Calculated volume per atom, minimum optical phonon frequency and density for crystals of space group P-6m2

Calculated values of the volume per atom, minimum optical phonon frequency and density are reported for 19 crystals of space group P-6m2. All calculations were performed with UPET 0.3.1 at the PET-OMat-S level.

```
crystal      volume per atom (Å³)  min. optical phonon at Γ (cm⁻¹)  density (g/cm³)
Ta6GaSn                      18.3                              −58             14.4
Nd2GaAu2Bi                   25.1                              −75             10.6
Ni2CuRu                      12.0                               94              9.8
InNi4Ge                      12.9                              −55              9.0
HfPd6Si3Ge3                  16.2                             −109              8.8
ZrVCo6Ge5                    13.1                              −87              8.4
Lu2AlAs3                     22.2                               37              7.5
Fe2PI                        17.1                               77              6.5
Ga3InC3                      14.4                               77              5.9
Al6NiPt                      15.6                             −186              5.5
Sc2Ni2I3N3                   19.1                             −251              5.5
Al3Rh                        15.5                               85              4.9
Sc2Te2Se                     30.9                               52              4.6
YAlN2                        14.2                             −331              4.2
Ca3Se2S                      25.7                               71              3.3
Sc2BeP2Te                    24.2                               67              3.3
Li6TeC                       15.5                              −95              2.4
CaYMg4                       26.9                               73              2.3
Li6AsN                       12.5                             −119              2.2
```

The density and the volume per atom of the listed crystals do not appear to be correlated in any clear way. Densities are calculated from the mean atomic mass and the volume per atom as their quotient. When u and Å³ are used, a factor of 1.6605 gives the value in g/cm³. With 14.4 g/cm³, the density of Ta6GaSn is the highest in the set. The lowest density, 2.2 g/cm³, is calculated for Li6AsN. By convention, imaginary phonon frequencies are shown as negative numbers in the table. Any such frequency implies that the structure is not stable in its present form.